### Computed effective electron mass, mean nearest-neighbour distance and effective hole mass for a set of crystals of space group Amm2

The effective electron mass, mean nearest-neighbour distance and effective hole mass in this table belong to 6 crystals of space group Amm2 and result from calculations with r2SCAN+D3(BJ) in the unnamed code. Note the difference in origin: the calculations give the other values, while the formula gives the mean atomic mass.

```
crystal    mean atomic mass (u)  electron mass (mₑ)  mean nearest-neighbour distance (Å)  hole mass (mₑ)
Zn3CdS2O2                    51               0.194                                2.077           0.467
Zn3CdO4                      47               0.163                                1.974           0.414
NaYZr2O6                     39               0.510                                2.081           1.689
InB5P3N3                     25               0.167                                1.641           0.188
GaB5P3N3                     22               0.221                                1.615           0.223
AlB5P3N3                     18               0.257                                1.611           0.242
```

In general, a larger mean nearest-neighbour distance goes with a larger effective hole mass in this table. InB5P3N3 does not fit this tendency: its mean nearest-neighbour distance is larger than that of AlB5P3N3 (1.641 Å against 1.611 Å), yet its effective hole mass is smaller, 0.188 mₑ against 0.242 mₑ.

Keep in mind that the calculations say nothing about whether each crystal can actually be made, and some exist only on paper.